Crystals of space group I4/mmm and their elastic constant C33, bulk modulus, linear thermal expansion coefficient at 300 K and elastic constant C13

Listed here are 8 crystals of space group I4/mmm with their elastic constant C33, bulk modulus, linear thermal expansion coefficient at 300 K and elastic constant C13. All values were calculated with PET-OMAD-S in UPET.

```
crystal   C33 (GPa)  bulk modulus (GPa)  linear thermal expansion at 300 K (×10⁻⁶/K)  C13 (GPa)
Zr2HfN3       542.0              253.94                                            7     108.93
YC2           502.8              120.67                                           10      20.41
SrFe2P2        86.7               89.91                                           11      61.91
ZrAu2         267.0              152.69                                           12     117.50
SrCd2Ge2       68.0               49.59                                           21      41.68
Cs2HgO2        55.5               23.92                                           28      20.00
Rb2HgO2        75.3               27.44                                           29      20.39
K2HgO2         97.2               30.82                                           30      20.31
```

Of all entries, K2HgO2 has the largest linear thermal expansion coefficient at 300 K (30 ×10⁻⁶/K) and Zr2HfN3 the smallest (7 ×10⁻⁶/K). There is a tendency for the bulk modulus to be lower where the linear thermal expansion coefficient at 300 K is larger. This does not hold for K2HgO2 and Cs2HgO2. The linear thermal expansion coefficient at 300 K of K2HgO2 is larger (30 ×10⁻⁶/K against 28 ×10⁻⁶/K), while its bulk modulus is higher (30.82 GPa against 23.92 GPa). For K2HgO2 30 ×10⁻⁶/K, Rb2HgO2 29 ×10⁻⁶/K, Cs2HgO2 28 ×10⁻⁶/K, which differ only in one element taken down a group, the linear thermal expansion coefficient at 300 K drops at each step.